### Films with (0001) faces: density of states near the Fermi level and work function

This covers 12 films with (0001) faces. The density of states near the Fermi level and work function in the table were all obtained from r2SCAN calculations in GPAW 26.7.0. Structural relaxation was done separately, with PBE, before any of these values were calculated.

```
crystal       crystal structure                    film  DOS within 0.2 eV of the Fermi level (states/eV per atom)  work function (eV)
Re(0001)               P6_3/mmc                  11.2 Å                                                        0.5                 5.1
Ru(0001)                      –  9 Å, Ru at the surface                                                        1.2                 5.0
TiNb(0001)                    –  9 Å, Nb at the surface                                                        1.9                 4.8
GaCu3(0001)            P6_3/mmc                   6.4 Å                                                        0.4                 4.8
TaWSi4(0001)                  –   9 Å, W at the surface                                                        0.5                 4.6
Ag2Au(0001)           CdI2 type                  14.5 Å                                                        0.3                 4.6
Ag(0001)               P6_3/mmc                  16.9 Å                                                        0.3                 4.4
NbGe2(0001)              P6_222                   9.1 Å                                                        0.8                 4.3
NbSi2(0001)              P6_222                   6.6 Å                                                        0.8                 4.1
LiAg2(0001)               P-3m1                  20.6 Å                                                        0.3                 3.9
Tl(0001)                    hcp                  11.1 Å                                                        0.4                 3.5
Zr(0001)                 P6/mmm                  11.5 Å                                                        1.0                 3.3
```

Comparing the density of states near the Fermi level with the work function across the table, there is no clear pattern. Re(0001) has the largest work function in the table (5.1 eV), and Zr(0001) has the smallest work function (3.3 eV).